**Crystals of space group P3m1, calculated density, density of states near the Fermi level, mean nearest-neighbour distance and formation energy**

The table lists the density, density of states near the Fermi level, mean nearest-neighbour distance and formation energy of 7 crystals of space group P3m1, calculated with r2SCAN+D3(BJ) in the unnamed plane-wave code.

```
crystal    density (g/cm³)  DOS within 0.2 eV of the Fermi level (states/eV per atom)  mean nearest-neighbour distance (Å)  formation energy (eV/atom)
VPtSe3S              7.088                                                      0.447                               2.4679                       −0.66
ReWTe2Se2            9.423                                                      0.614                               2.5847                       −0.13
Al2InAsN2            4.804                                                      0.098                               2.0580                       −0.48
TaWMoS6              6.590                                                      0.254                               2.4230                       −1.10
TiSeS                4.302                                                      0.133                               2.4555                       −1.45
NbSnSe2S2            5.316                                                      0.395                               2.5674                       −0.76
Nb2Te3Se             6.894                                                      0.976                               2.7311                       −0.62
```

Crystals with a higher density of states near the Fermi level generally have a larger mean nearest-neighbour distance as well. Contrary to this tendency, the mean nearest-neighbour distance of VPtSe3S (2.4679 Å) is smaller than that of NbSnSe2S2 (2.5674 Å), even though the density of states near the Fermi level of VPtSe3S (0.447 states/eV per atom) is higher than that of NbSnSe2S2 (0.395 states/eV per atom).